In this section we look at 7 crystals of space group R-3m, whose density and mean nearest-neighbour distance were calculated with PBE in the unnamed plane-wave code and are given in the table below. The mean atomic mass in the table is not a result of the calculations but follows directly from the formula.

```json
[
  {"crystal": "Al6As", "density (g/cm³)": 2.2, "mean atomic mass (u)": 33.83, "mean nearest-neighbour distance (Å)": 2.501},
  {"crystal": "Sc3BN4", "density (g/cm³)": 4.2, "mean atomic mass (u)": 25.21, "mean nearest-neighbour distance (Å)": 2.131},
  {"crystal": "SrHfH6", "density (g/cm³)": 6.7, "mean atomic mass (u)": 34.02, "mean nearest-neighbour distance (Å)": 2.014},
  {"crystal": "In", "density (g/cm³)": 6.8, "mean atomic mass (u)": 114.82, "mean nearest-neighbour distance (Å)": 3.237},
  {"crystal": "Fe4Ni", "density (g/cm³)": 8.0, "mean atomic mass (u)": 56.41, "mean nearest-neighbour distance (Å)": 2.524},
  {"crystal": "Ni3Pb2S2", "density (g/cm³)": 8.4, "mean atomic mass (u)": 93.51, "mean nearest-neighbour distance (Å)": 2.369},
  {"crystal": "Zr2Ta3N5", "density (g/cm³)": 11.7, "mean atomic mass (u)": 79.53, "mean nearest-neighbour distance (Å)": 2.222}
]
```

The density is highest for Zr2Ta3N5, where it reaches 11.7 g/cm³, and lowest for Al6As, where it comes to 2.2 g/cm³. On the whole, crystals with a higher mean atomic mass also tend to have a higher density, although the trend is not without exceptions.

Looking closely, In and Zr2Ta3N5 do not fit the pattern. The mean atomic mass is 114.82 u for In and 79.53 u for Zr2Ta3N5, while the density is 6.8 g/cm³ for In and 11.7 g/cm³ for Zr2Ta3N5, so the density of In is lower. Although the atoms of In are heavier, it is the less dense of the two, because they take up more room: 27.931 Å³ per atom against 11.277 Å³ for Zr2Ta3N5. Since density is the mean atomic mass divided by the volume per atom, this larger volume accounts for the result. Although the mean atomic mass of Al6As, 33.83 u, is close to that of SrHfH6, 34.02 u, the density of the two is clearly different: 2.2 g/cm³ against 6.7 g/cm³.

Calculations with PBE usually give slightly too large volumes and hence slightly too low densities.